Each of the 11 films that contain oxygen in the table was calculated with LDA using SIESTA, and the columns give their ionisation energy, band gap and electron affinity. These calculations start from structures relaxed with PBE, not with the method used for the properties themselves.

| crystal | crystal structure | film | ionisation energy (eV) | band gap (eV) | electron affinity (eV) |
|---|---|---|---|---|---|
| ScAsO4(110) | I4_1/amd | 9.7 Å | 8.0 | 2.941 | 5.07 |
| MgZnO2(11-20) | P3m1 | 6.6 Å | 6.0 | 2.295 | 3.75 |
| TiWO5(100) | Pmn2_1 | 9.5 Å | 6.8 | 1.004 | 5.76 |
| ZrSO(001) | P2_13 | 11.5 Å | 5.0 | 1.821 | 3.18 |
| GeO2(001) | rutile | 7.3 Å | 7.2 | 0.206 | 7.01 |
| SnSiO4(100) | P-42_1m | 9.1 Å | 7.6 | 1.618 | 5.93 |
| MgO(11-20) | P6_3/mmc | 8.8 Å | 5.5 | 3.098 | 2.37 |
| KCaCO3F(11-20) | P-6m2 | 7.7 Å | 5.8 | 3.981 | 1.81 |
| HfSiO4(110) | I4_1/amd | 4.7 Å | 8.1 | 3.751 | 4.36 |
| HfO2(100) | P4_2/nmc | 3.6 Å | 6.5 | 3.841 | 2.66 |
| ZnBeO2(110) | I-42d | 6.1 Å | 6.7 | 2.721 | 3.95 |

Of the crystals listed, KCaCO3F(11-20) has the largest band gap, 3.981 eV, and GeO2(001) the smallest, 0.206 eV. As a rule, though not always, a crystal with a larger band gap has a smaller electron affinity. ScAsO4(110) and ZrSO(001) go against this trend. ScAsO4(110) has the larger band gap of the two (2.941 eV against 1.821 eV), yet its electron affinity, 5.07 eV, is larger than that of ZrSO(001), 3.18 eV.